**A table of volume per atom and density for crystals that contain arsenic**

The volume per atom and density given below for 7 crystals that contain arsenic come from calculations with revPBE+D3(BJ) in VASP. Unlike the other columns, the mean atomic mass comes straight from the chemical formula and was not calculated.

| crystal | structure | mean atomic mass (u) | volume per atom (Å³) | density (g/cm³) |
|---|---|---|---|---|
| BAs | P4/mmm | 42.87 | 12.3 | 5.787 |
| AlAs | zinc blende | 50.95 | 22.4 | 3.777 |
| Co2As | P-6m2 | 64.26 | 11.5 | 9.271 |
| MnAs | NiAs type | 64.93 | 14.9 | 7.222 |
| GaAs | wurtzite | 72.32 | 22.6 | 5.316 |
| GaAs | zinc blende | 72.32 | 22.6 | 5.325 |
| SrCu2As2 | I4/mmm | 72.91 | 18.1 | 6.693 |

As a rule, though not in every case, the crystals with a larger volume per atom are those with a lower density. A counterexample is GaAs (zinc blende), whose volume per atom (22.6 Å³) is larger than that of AlAs (22.4 Å³) but whose density (5.325 g/cm³) is higher than the value for AlAs (3.777 g/cm³). GaAs (zinc blende) takes up more volume per atom than AlAs, yet it is denser. The reason is the mean atomic mass, 72.32 u for GaAs (zinc blende) against 50.95 u for AlAs, because density is that mass divided by the volume per atom.